## Calculated volume per atom and density for crystals of space group R3m

Calculations with r2SCAN in VASP 6.6.1 give the volume per atom and density of the 11 crystals of space group R3m shown in the table. Note on the columns: the mean atomic mass is obtained from the formula, not from the calculations.

```
crystal      mean atomic mass (u)  volume per atom (Å³)  density (g/cm³)
TiTaNb2Ni8                     74                 12.58              9.7
Re3MoTe4S4                    108                 21.89              8.2
GaAgSn                         99                 21.26              7.7
SnPbSbCl                      121                 31.33              6.4
GaBSb2                         81                 23.37              5.8
GaAgTe2                       108                 31.27              5.7
InB3As2N2                      41                 12.42              5.4
GaBAs2                         58                 18.14              5.3
Sc3AlInN5                      35                 11.08              5.2
Zr2Si3Ge3C2                    51                 17.89              4.7
Si7C                           26                 17.65              2.5
```

The volume per atom ranges from 11.08 Å³ for Sc3AlInN5 to 31.33 Å³ for SnPbSbCl. A larger volume per atom mostly goes with a higher mean atomic mass in this table. The trend does not hold for every pair. Zr2Si3Ge3C2 has the larger volume per atom (17.89 Å³ against 12.58 Å³), yet its mean atomic mass is lower than that of TiTaNb2Ni8 (51 u against 74 u).

Calculations of this kind do not show whether all of these crystals can be made. Some of them exist only on paper.